The density of states near the Fermi level, volume per atom and band gap listed here for 12 crystals that contain aluminium are calculated values. We obtained them with r2SCAN in VASP 6.6.1.

```
crystal	DOS within 0.2 eV of the Fermi level (states/eV per atom)	volume per atom (Å³)	band gap (eV)
Al3Ni2 (P-3m1)	0.239	13.493	0.00
AlBC (P-6m2)	0.161	9.536	0.00
AlRe3 (Cmcm)	0.676	14.672	0.00
NbAlN2 (R-3m)	0.218	9.481	0.00
Al4CoIr2 (R-3m)	0.517	14.263	0.00
Al4RuMo (Cmmm)	0.865	14.449	0.00
Al3NiRh2 (P-3m1)	0.594	12.831	0.00
AlCuRu2 (Heusler)	1.173	12.997	0.00
Ti2AlGa (Cmmm)	0.731	15.743	0.00
AlBPN (Pmm2)	0.160	11.133	0.00
Ti2TaAl6 (C222)	0.992	16.606	0.00
Al5Ni (P2/m)	0.354	14.489	0.00
```

Ti2TaAl6 has the largest volume per atom in the table, at 16.606 Å³. The smallest volume per atom belongs to NbAlN2, at 9.481 Å³. Across the table, a larger volume per atom tends to go with a higher density of states near the Fermi level. Compare AlRe3 with AlCuRu2. Although AlRe3 has the larger volume per atom (14.672 Å³, against 12.997 Å³), its density of states near the Fermi level of 0.676 states/eV per atom is lower than the 1.173 states/eV per atom of AlCuRu2. A nearly equal volume per atom does not mean a similar density of states near the Fermi level. Al4RuMo has 14.449 Å³ and 0.865 states/eV per atom, Al5Ni has 14.489 Å³ and 0.354 states/eV per atom.